### Electron affinity, minimum direct gap, surface energy and mean nearest-neighbour distance computed for films with (11-20) faces

The table below lists the electron affinity, minimum direct gap, surface energy and mean nearest-neighbour distance of 8 films with (11-20) faces, all calculated with rev-vdW-DF2 in CP2K.

```
crystal          crystal structure   film  electron affinity (eV)  minimum direct gap (eV)  surface energy (J/m²)  mean nearest-neighbour distance (Å)
Pb2SeS(11-20)                 R-3m  4.3 Å                   3.206                    1.749                   0.34                               2.7811
GeSnTeSe(11-20)                R3m  8.5 Å                   4.037                    0.884                   0.40                               2.7416
ZnCdTe2(11-20)                P3m1  8.8 Å                   3.712                    1.721                   0.27                               2.6949
PdTeSe(11-20)                 P3m1  3.9 Å                   4.352                    0.686                   0.66                               2.5689
CdHgS2(11-20)                 P3m1  6.2 Å                   4.595                    1.516                   0.40                               2.5189
CdZnS2(11-20)                 P3m1  5.9 Å                   4.149                    2.101                   0.48                               2.3614
LaYO3(11-20)                  P3m1  7.6 Å                   1.704                    2.848                   1.31                               2.2288
Al2CS(11-20)                  R-3m  6.4 Å                   4.265                    0.622                   1.67                               2.0832
```

CdHgS2(11-20) stands out with the largest electron affinity, 4.595 eV, whereas the smallest value, 1.704 eV, is found for LaYO3(11-20). On the whole, crystals with a larger electron affinity tend to have a smaller minimum direct gap, although the trend is not without exceptions. CdHgS2(11-20) and Al2CS(11-20) go against this tendency: with an electron affinity of 4.595 eV, CdHgS2(11-20) exceeds Al2CS(11-20) (4.265 eV) in this respect, yet its minimum direct gap, 1.516 eV, is larger than that of Al2CS(11-20), 0.622 eV.